Using Elk 10.4.9 and WC, we calculated the net spin moments per atom for 6 crystals that contain tellurium, and the table shows the results. The crystal structures were relaxed beforehand with PBEsol, a different method from the one used for these values. One property here is not a result of the calculations at all: the mean atomic mass follows from the formula alone.

```
crystal           mean atomic mass (u)  net moment per atom (μB)
EuTe (rock salt)                 139.8                      3.49
TbTe2 (P4/nmm)                   138.0                      1.93
MnZnTe2 (R-3m)                    93.9                      0.94
ZnCrTe2 (R-3m)                    93.1                      0.84
MnTe (NiAs type)                  91.3                      0.00
CrTe (NiAs type)                  89.8                      1.67
```

Here mean atomic mass and net spin moment per atom go hand in hand. Where the mean atomic mass is higher, the net spin moment per atom is usually larger too. The trend does not hold for ZnCrTe2 and CrTe. With 93.1 u against 89.8 u, ZnCrTe2 is the one whose mean atomic mass is higher, but its net spin moment per atom is smaller (0.84 μB against 1.67 μB). Take EuTe and TbTe2. Their mean atomic masses are almost equal, at 139.8 u and 138.0 u, while their net spin moments per atom, at 3.49 μB and 1.93 μB, are clearly different.